We used GPAW with PBE0@PBE to calculate the minimum direct gaps of 12 crystals that contain tellurium. The table shows what came out. The geometries were relaxed first, using PBE, and then kept fixed for these calculations. Only the mean atomic mass is not a calculated result here. It follows from the formula alone.

```
crystal             minimum direct gap (eV)  mean atomic mass (u)
Tl2CdSnTe4 (I-42m)                      1.7                143.78
Cd8Te3Se3S2 (Pm)                        1.5                 98.94
SrMgTeSe (R3m)                          3.2                 79.62
TeO2 (P2_12_12_1)                       5.1                 53.20
Na2Bi2TeS3 (Cm)                         2.6                 85.97
TlSbTe2 (R-3m)                          0.8                145.34
Mg3ZnTe4 (P-43m)                        3.3                 81.09
MgCd2Te2Se (P3m1)                       1.9                 97.22
LaAgTeSe (P2_1/c)                       2.0                113.34
CsNaTe (P4/nmm)                         3.5                 94.50
ZnCd4Te5 (Imm2)                         2.0                115.30
Ga2Te3 (Cc)                             2.0                104.45
```

The largest minimum direct gap we found belongs to TeO2, at 5.1 eV. The smallest belongs to TlSbTe2, at 0.8 eV. When we compare the mean atomic mass with the minimum direct gap, we see that a higher mean atomic mass usually comes with a smaller minimum direct gap.

ZnCd4Te5 and Cd8Te3Se3S2 depart from this pattern. The mean atomic mass is higher for ZnCd4Te5 (115.30 u) than for Cd8Te3Se3S2 (98.94 u), yet the minimum direct gap of ZnCd4Te5, at 2.0 eV, is larger than the 1.5 eV found for Cd8Te3Se3S2. For the 4 crystals in the table that contain cadmium, the mean minimum direct gap comes to 1.8 eV. For all the others it is 2.8 eV.